Defect formation energy and gap between filled and empty levels across point defects in crystals that contain scandium

The table lists 10 point defects in crystals that contain scandium with their defect formation energy and gap between filled and empty levels. All values come from PBE calculations run in GPAW 26.7.0.

```
crystal         crystal structure                                                    defect  defect formation energy (eV)  gap between filled and empty levels (eV)
ScAlBi2O6                      R3         Sc-on-Bi antisite (site 2 of 2), cell of 30 atoms                         -5.06                                       3.0
YScIn2N4                     R-3m                        Sc-on-Y antisite, cell of 32 atoms                         -0.19                                       1.7
ScSb3Te4Se2                     –  Te-on-Se antisite (3-fold site), sheet, cell of 20 atoms                          0.53                                       0.8
Sc2AlN3                      P2/m         Al-on-Sc antisite (site 2 of 3), cell of 24 atoms                          1.61                                       0.7
CuScO2                   P6_3/mmc                       Cu-on-Sc antisite, cell of 32 atoms                          8.10                                       0.1
ScAlGa4As6                     Cm                As vacancy (site 4 of 6), cell of 35 atoms                          2.36                                       0.0
YScAlN3                      P3m1        N vacancy (next to 3 Sc and 3 Y), cell of 23 atoms                          3.82                                       0.0
ScAl2In3N6                   P3m1       N vacancy (next to 3 Al and 1 In), cell of 35 atoms                          3.07                                       0.0
Na3Sc3Ag6As4P2               P321      As vacancy (next to 6 Ag and 3 Na), cell of 35 atoms                          1.14                                       0.0
ScN                     rock salt                              Sc vacancy, cell of 31 atoms                          5.36                                       0.0
```

The defect formation energy and the gap between filled and empty levels tend to go opposite ways. A higher defect formation energy usually comes with a smaller gap between filled and empty levels. There can be exceptions. Not every pair follows this. For the Cu-on-Sc antisite in CuScO2, the defect formation energy is 8.10 eV, above the 2.36 eV of the As vacancy in ScAlGa4As6. But the gap between filled and empty levels of the Cu-on-Sc antisite in CuScO2 is 0.1 eV, which is larger than the 0.0 eV of the As vacancy in ScAlGa4As6.

All defects are taken as neutral. The energies refer to atoms exchanged with the pure elements.